Table of maximum shift of a host atom, outward shift of the neighbours and defect formation energy for point defects in crystals that contain selenium

We consider 11 point defects in crystals that contain selenium. Their maximum shift of a host atom, outward shift of the neighbours and defect formation energy were calculated with UPET 0.3.1 at the PET-OMat-S level and are listed below.

```
crystal       crystal structure                                               defect  max. shift of a host atom (Å)  mean outward shift of neighbours (Å)  defect formation energy (eV)
AgBiP2Se6                     –     P vacancy (site 1 of 2), sheet, cell of 29 atoms                          1.040                                -0.489                         2.414
AlCuSiSe4                   I-4                         Al vacancy, cell of 34 atoms                          0.532                                -0.388                         3.526
CdSnTeSe                    R3m                         Se vacancy, cell of 27 atoms                          0.582                                -0.136                         2.003
Cd2SnSe3                  P-3m1                  Se-on-Sn antisite, cell of 24 atoms                          0.378                                -0.043                         1.552
Zn2Cd2TeSe2S               P3m1  Zn vacancy (next to 3 S and 1 Se), cell of 31 atoms                          0.200                                 0.040                         2.805
Ga2TeSe                       –           Ga-on-Se antisite, sheet, cell of 36 atoms                          0.188                                 0.080                         2.271
Nb2PdSe3S3                    –    Se vacancy (site 1 of 3), sheet, cell of 26 atoms                          0.239                                 0.115                         1.731
Zn3TeSeS                   P3m1                  Te-on-Se antisite, cell of 24 atoms                          0.195                                 0.116                         0.591
PtSnTeSe2S                    –           Se-on-Pt antisite, sheet, cell of 36 atoms                          0.180                                 0.149                         1.966
MgPbTeSe                    R3m                  Te-on-Mg antisite, cell of 28 atoms                          0.547                                 0.171                         2.905
ZnHgSe2                     R3m                  Hg-on-Zn antisite, cell of 28 atoms                          0.176                                 0.175                         0.939
```

The outward shift of the neighbours is largest for the Hg-on-Zn antisite in ZnHgSe2, at 0.175 Å, and smallest for the P vacancy in AgBiP2Se6, at -0.489 Å. As the outward shift of the neighbours increases, the maximum shift of a host atom mostly decreases. An exception is the Te-on-Mg antisite in MgPbTeSe. Its outward shift of the neighbours of 0.171 Å exceeds the 0.040 Å of the Zn vacancy in Zn2Cd2TeSe2S, but its maximum shift of a host atom, 0.547 Å, is larger than that of the Zn vacancy in Zn2Cd2TeSe2S, 0.200 Å. Only neutral defects are treated, and the exchange of atoms is taken with respect to the pure elements.